This table gives the volume per atom and effective electron mass of 11 crystals that contain titanium as calculated with PBE in GPAW.

```
crystal              volume per atom (Å³)  electron mass (mₑ)
Ti3Pt3SiGe2 (C222)                  17.63                0.58
Sr3Ti2PbO9 (P4/mmm)                 13.37                0.31
BaCaZrTiO6 (F-43m)                  13.46                0.62
Ba3HfTi2O9 (P-3m1)                  13.68                0.67
TiSiO4 (P6_3mc)                     21.11                2.90
TiO2 (P6_222)                       20.17                1.20
TiGe2O6 (C2)                        16.07                1.63
TiSiSnO6 (P1)                       17.04                1.30
Ca2TiSiO6 (P4/mmm)                  10.59                1.02
ZrTiPb2O6 (P4mm)                    14.27                0.94
TiSiO4 (F-43m)                      21.13                3.79
```

No crystal here exceeds TiSiO4 (F-43m) in volume per atom, which reaches 21.13 Å³, and none falls below Ca2TiSiO6, which comes to 10.59 Å³. As a rule, where the effective electron mass is larger, the volume per atom is larger too. The tendency does not hold for Ca2TiSiO6 compared with Ti3Pt3SiGe2. With 1.02 mₑ its effective electron mass is larger than the 0.58 mₑ of Ti3Pt3SiGe2, while its volume per atom of 10.59 Å³ is smaller than 17.63 Å³. Likewise, the effective electron mass of TiGe2O6 is larger than that of TiO2, with 1.63 mₑ against 1.20 mₑ, while the volume per atom of TiGe2O6 is smaller, at 16.07 Å³ against 20.17 Å³. Volumes calculated with PBE tend to be slightly larger than measured ones, which makes the densities slightly too low.